Results for point defects in crystals that contain aluminium: change in volume per atom and density of states near the Fermi level

We calculated the change in volume per atom and density of states near the Fermi level of 9 point defects in crystals that contain aluminium with HISS in the unnamed code. The table reports the results.

```
crystal   crystal structure                      defect  change in volume (%)  DOS within 0.4 eV of the Fermi level (states/eV per atom)
AlNi              CsCl type  Sc-doped, cell of 32 atoms                  4.09                                                      0.306
TiAl3                I4/mmm                    4.17% In                  1.48                                                      0.274
AlP               NiAs type                    4.17% Si                  0.64                                                      0.082
MnAl12                 Im-3  Co-doped, cell of 52 atoms                  0.09                                                      0.219
AlCuPt2              P4/mmm  Zn-doped, cell of 32 atoms                  0.07                                                      0.173
TaAl4Ir5             P4/mmm  Nb-doped, cell of 40 atoms                  0.01                                                      0.140
TiAlCu2             Heusler  Zn-doped, cell of 32 atoms                 -0.22                                                      0.294
Al3Ir              P6_3/mmc                    12.5% Co                 -1.24                                                      0.157
Al                   I4/mmm                    3.12% Ru                 -1.88                                                      0.311
```

The density of states near the Fermi level and the change in volume per atom show no clear relation in this table. At 0.311 states/eV per atom, the density of states near the Fermi level of Al with 3.12% Ru is the highest in the table. At the other end stands AlP with 4.17% Si, with 0.082 states/eV per atom.